The bulk modulus, Young's modulus and minimum optical phonon frequency given here for 10 crystals that contain copper were obtained by calculation, with PET-MAD-S 1.6 as the method and UPET as the code. The mean atomic mass listed here is derived from the formula, not computed by the workflow.

| crystal | bulk modulus (GPa) | mean atomic mass (u) | Young's modulus (GPa) | min. optical phonon at Γ (cm⁻¹) |
|---|---|---|---|---|
| Cu3AsP (Pmm2) | 98 | 59.31 | 76.0 | 90.38 |
| CuAuSn2 (Imm2) | 82 | 124.48 | 73.5 | 40.98 |
| MgCu3SeS3 (Pm) | 74 | 48.76 | 40.4 | 64.36 |
| Li4CuAgP2 (R3m) | 64 | 32.64 | 79.7 | 64.19 |
| Y2TlCuS4 (Cmcm) | 57 | 71.75 | 82.0 | 32.70 |
| TiAl4Cu (Cmme) | 95 | 36.56 | 65.0 | 55.47 |
| Cu5SeS4 (R3m) | 90 | 52.49 | 58.8 | 40.79 |
| BaCuF3 (cubic perovskite) | 74 | 51.57 | 41.2 | -58.57 |
| Cu2RuMo (P4/mmm) | 188 | 81.03 | 111.3 | 90.91 |
| Nb3Cu (Cmmm) | 146 | 85.57 | 119.6 | 83.40 |

The two properties tend to move together: where the bulk modulus is higher, the minimum optical phonon frequency is usually higher too. The comparison between Cu5SeS4 and Li4CuAgP2 departs from this pattern, since Cu5SeS4 has the higher bulk modulus, 90 GPa against 64 GPa, while its minimum optical phonon frequency is lower, 40.79 cm⁻¹ against 64.19 cm⁻¹. Among all entries, Cu2RuMo shows the highest minimum optical phonon frequency and BaCuF3 the lowest minimum optical phonon frequency, with values of 90.91 cm⁻¹ and -58.57 cm⁻¹ respectively. In the phonon table, a negative frequency stands for an imaginary one, which means that the structure is not stable in this form. Calculations of this kind do not show whether all of these crystals can be made, and some of them exist only on paper.